Crystals of space group R3m that contain sulfur: density, formation energy and mean nearest-neighbour distance

We calculated the density, formation energy and mean nearest-neighbour distance of 13 crystals of space group R3m that contain sulfur. The method was SevenNet-l3i5+D3(BJ), and the program was SevenNet 0.13.0. The mean atomic mass is derived from the formula of each crystal. It is not an output of the calculations.

```json
[
  {"crystal": "ZnHgSeS", "mean atomic mass (u)": 94, "density (g/cm³)": 6.5, "formation energy (eV/atom)": -0.425, "mean nearest-neighbour distance (Å)": 2.454},
  {"crystal": "Cd3Hg4Se3S4", "mean atomic mass (u)": 107, "density (g/cm³)": 6.6, "formation energy (eV/atom)": -0.374, "mean nearest-neighbour distance (Å)": 2.582},
  {"crystal": "ZnCdSeS", "mean atomic mass (u)": 72, "density (g/cm³)": 5.0, "formation energy (eV/atom)": -0.642, "mean nearest-neighbour distance (Å)": 2.453},
  {"crystal": "CSO", "mean atomic mass (u)": 20, "density (g/cm³)": 1.6, "formation energy (eV/atom)": -0.526, "mean nearest-neighbour distance (Å)": 1.302},
  {"crystal": "HfSeS", "mean atomic mass (u)": 97, "density (g/cm³)": 7.0, "formation energy (eV/atom)": -1.385, "mean nearest-neighbour distance (Å)": 2.590},
  {"crystal": "K2SI3Br3", "mean atomic mass (u)": 81, "density (g/cm³)": 4.0, "formation energy (eV/atom)": -0.982, "mean nearest-neighbour distance (Å)": 2.875},
  {"crystal": "ScAgS2", "mean atomic mass (u)": 54, "density (g/cm³)": 4.4, "formation energy (eV/atom)": -1.334, "mean nearest-neighbour distance (Å)": 2.492},
  {"crystal": "Ga2CS", "mean atomic mass (u)": 46, "density (g/cm³)": 4.8, "formation energy (eV/atom)": -0.141, "mean nearest-neighbour distance (Å)": 2.055},
  {"crystal": "BaSrSO", "mean atomic mass (u)": 68, "density (g/cm³)": 4.7, "formation energy (eV/atom)": -2.414, "mean nearest-neighbour distance (Å)": 2.796},
  {"crystal": "Zn3HgPbS5", "mean atomic mass (u)": 76, "density (g/cm³)": 5.5, "formation energy (eV/atom)": -0.597, "mean nearest-neighbour distance (Å)": 2.413},
  {"crystal": "MgZn3HgS5", "mean atomic mass (u)": 58, "density (g/cm³)": 4.5, "formation energy (eV/atom)": -0.843, "mean nearest-neighbour distance (Å)": 2.364},
  {"crystal": "Bi2TeSeS", "mean atomic mass (u)": 131, "density (g/cm³)": 7.6, "formation energy (eV/atom)": -0.395, "mean nearest-neighbour distance (Å)": 2.949},
  {"crystal": "Zn3Cd2S5", "mean atomic mass (u)": 58, "density (g/cm³)": 4.4, "formation energy (eV/atom)": -0.770, "mean nearest-neighbour distance (Å)": 2.371}
]
```

The density of Bi2TeSeS is the highest in this set, at 7.6 g/cm³. At the other end, CSO has a density of 1.6 g/cm³. There is a tendency for mean atomic mass and density to move in the same direction. Crystals with a higher mean atomic mass mostly show a higher density. An example against the trend is K2SI3Br3. Its mean atomic mass of 81 u exceeds the 46 u of Ga2CS. Its density of 4.0 g/cm³ is nonetheless lower than that of Ga2CS, which is 4.8 g/cm³. The volume per atom is 33.74 Å³ in K2SI3Br3 and 15.75 Å³ in Ga2CS. This explains why K2SI3Br3 is the less dense of the two despite its heavier atoms. Density is the ratio of mean atomic mass to volume per atom, and the volume term dominates here. Averaged over the 5 crystals that contain selenium, the density is 6.5 g/cm³. Averaged over the rest, it is 4.2 g/cm³.